Crystals with the wurtzite structure: band gap, lattice parameter a and bulk modulus

We report the band gap, lattice parameter a and bulk modulus of 9 crystals with the wurtzite structure. The values were obtained from PW91 calculations in SIESTA.

```
crystal  band gap (eV)  a (Å)  bulk modulus (GPa)
WN                0.00   2.92                 303
MgO               3.15   3.36                  65
InN               0.00   3.61                 115
AlP               1.97   3.90                  80
GaP               1.28   3.90                  75
InP               0.51   4.22                  61
InAs              0.00   4.37                  48
HgSe              0.00   4.41                  59
InSb              0.00   4.69                  37
```

- The bulk modulus mostly decreases as the lattice parameter a increases, so a larger lattice parameter a usually means a lower bulk modulus.
- AlP and MgO run against this tendency. AlP has the larger lattice parameter a of the two (3.90 Å against 3.36 Å), yet its bulk modulus is higher (80 GPa against 65 GPa).
- InSb shows the largest lattice parameter a, 4.69 Å. At the other end, WN has the smallest lattice parameter a, 2.92 Å.